# Single layers and their minimum direct gap, ionisation energy and electron affinity

Using VASP at the HSE06 level, we obtain the minimum direct gap, ionisation energy and electron affinity for 12 single layers. The table below summarizes them. A relaxation with PBE+D3(BJ) precedes these calculations and fixes the crystal structures.

```
crystal,minimum direct gap (eV),ionisation energy (eV),electron affinity (eV)
WMoTe4,1.655,5.090,3.44
ZrGeTe4,1.339,5.098,3.84
Sb2TeSeS,1.305,5.396,4.33
BiSb3Te2Se4,1.511,5.850,4.53
Bi2TeSe2,1.735,5.934,4.57
Bi4Te3Se3,1.808,5.975,4.53
HfSe2,2.252,5.992,4.79
InAgI4,1.878,6.298,4.65
GaSe,3.056,6.345,3.39
Cu2WS4,2.880,6.427,3.91
MgSbSe3,1.978,6.488,4.59
MgI2,5.084,7.031,2.43
```

The minimum direct gap spans a range from 1.305 eV for Sb2TeSeS to 5.084 eV for MgI2. A larger minimum direct gap tends to go with a higher ionisation energy in this table. One exception concerns WMoTe4 and Sb2TeSeS: WMoTe4 has the larger minimum direct gap, 1.655 eV compared with 1.305 eV, but its ionisation energy, 5.090 eV, is lower than the 5.396 eV of Sb2TeSeS. For the 6 crystals that contain tellurium, the minimum direct gap averages 1.559 eV. The remaining crystals average 2.855 eV.